Computed gap between filled and empty levels and substitution energy for point defects in crystals that contain iodine

The following table gives the gap between filled and empty levels and substitution energy of 9 point defects in crystals that contain iodine, as calculated with r2SCAN in the unnamed code.

<table>
<tr><th>crystal</th><th>crystal structure</th><th>defect</th><th>gap between filled and empty levels (eV)</th><th>substitution energy (eV)</th></tr>
<tr><td>Ba2I2O</td><td>Ibam</td><td>P-doped, cell of 50 atoms</td><td>0.920</td><td>5.781</td></tr>
<tr><td>K3I2Cl</td><td>P-3m1</td><td>Te-doped, cell of 24 atoms</td><td>0.000</td><td>2.711</td></tr>
<tr><td>Mg2AsI</td><td>P3m1</td><td>Au-doped, −0.75% biaxial strain in the (0001) plane, cell of 36 atoms</td><td>0.000</td><td>2.000</td></tr>
<tr><td>ZnI2</td><td>–</td><td>S-doped, sheet, cell of 36 atoms</td><td>0.754</td><td>1.442</td></tr>
<tr><td>ZnAg2I4</td><td>Pmn2_1</td><td>Hg-doped, cell of 28 atoms</td><td>2.087</td><td>1.038</td></tr>
<tr><td>ThSnI6</td><td>P-31c</td><td>Y-doped, cell of 32 atoms</td><td>0.000</td><td>0.998</td></tr>
<tr><td>MgCdPI</td><td>P3m1</td><td>As-doped, −1% biaxial strain in the (0001) plane, cell of 36 atoms</td><td>0.762</td><td>0.023</td></tr>
<tr><td>Cs2SnI5Br</td><td>I4mm</td><td>Nb-doped, cell of 36 atoms</td><td>0.027</td><td>−1.001</td></tr>
<tr><td>Cs2PtI6</td><td>Fm-3m</td><td>Al-doped, cell of 36 atoms</td><td>0.000</td><td>−1.326</td></tr>
</table>

No clear relation between the gap between filled and empty levels and the substitution energy was evident in this table. Only neutral defects were considered, and the pure elements served as the reservoir for exchanged atoms.